**Calculated band gap, static permittivity, effective electron mass and formation energy of crystals that contain indium**

The table below lists the band gap, static permittivity, effective electron mass and formation energy of 12 crystals that contain indium. All values were calculated with PBEsol in VASP.

\begin{tabular}{lrrrrr}
\hline
crystal & structure & band gap (eV) & static relative permittivity & electron mass (mₑ) & formation energy (eV/atom) \\
\hline
YAl2Ga2InN6 & C2 & 1.4 & 11.12 & 0.225 & -0.8816 \\
AlGaIn2O6 & R-3 & 1.9 & 23.25 & 0.227 & -2.0279 \\
Rb2AlInSe4 & I-42m & 2.1 & 8.61 & 0.237 & -0.9860 \\
CsInO2 & P6\_3/mmc & 2.1 & 12.88 & 0.283 & -1.5345 \\
Al3In2BN6 & P1 & 2.3 & 11.22 & 0.290 & -0.8810 \\
YInO3 & P3m1 & 2.0 & 23.54 & 0.301 & -2.5707 \\
GaInB2N4 & Cm & 1.9 & 13.88 & 0.311 & -0.3311 \\
Ga3InS4 & Pm & 1.7 & 14.75 & 0.333 & -0.5707 \\
Al2InN3 & P-3m1 & 2.5 & 25.46 & 0.358 & -0.7633 \\
In2B3N5 & Imm2 & 1.2 & 14.02 & 0.382 & -0.3640 \\
Sc2Al2InN5 & C2/m & 1.7 & 38.94 & 0.552 & -1.2447 \\
Nb2GaInO8 & P2 & 3.2 & 24.42 & 1.214 & -2.3839 \\
\hline
\end{tabular}

Looking at the static permittivity column, Sc2Al2InN5 comes out on top with 38.94 and Rb2AlInSe4 at the bottom with 8.61. As a general tendency, the static permittivity and the effective electron mass rise together: crystals whose static permittivity is higher usually have a larger effective electron mass.

Al3In2BN6 and AlGaIn2O6 are one counterexample. The static permittivity of AlGaIn2O6 (23.25) is higher than that of Al3In2BN6 (11.22), but the effective electron mass of AlGaIn2O6 (0.227 mₑ) is smaller than that of Al3In2BN6 (0.290 mₑ). A further exception concerns YInO3 and In2B3N5. YInO3 has the higher static permittivity of the two (23.54 against 14.02), yet its effective electron mass of 0.301 mₑ is smaller than the 0.382 mₑ of In2B3N5.